Table of formation energy and density of states at the Fermi level for crystals of space group Pm-3m

The table below lists the formation energy and density of states at the Fermi level of 6 crystals of space group Pm-3m, all calculated with r2SCAN in the unnamed plane-wave code.

| crystal | formation energy (eV/atom) | DOS at the Fermi level (states/eV per atom) |
|---|---|---|
| Ir4C | 0.6927 | 1.2 |
| Ru4C | 0.4182 | 1.2 |
| NbV3C4 | -0.5489 | 0.5 |
| Zr3NbC4 | -0.9728 | 0.2 |
| Hf3NbC4 | -1.0375 | 0.2 |
| LaB6 | -0.6285 | 0.1 |

As a rule of thumb for this table, the density of states at the Fermi level is higher in crystals whose formation energy is higher. LaB6 and Hf3NbC4 go against this. Although LaB6 has the higher formation energy of the two, -0.6285 eV/atom against -1.0375 eV/atom, its density of states at the Fermi level is lower, 0.1 states/eV per atom against 0.2 states/eV per atom. Of the crystals in the table, Ir4C has the highest formation energy, at 0.6927 eV/atom, and Hf3NbC4 has the lowest formation energy, at -1.0375 eV/atom. The mean formation energy is -0.8531 eV/atom for the 3 crystals that contain niobium and 0.1608 eV/atom for those that do not.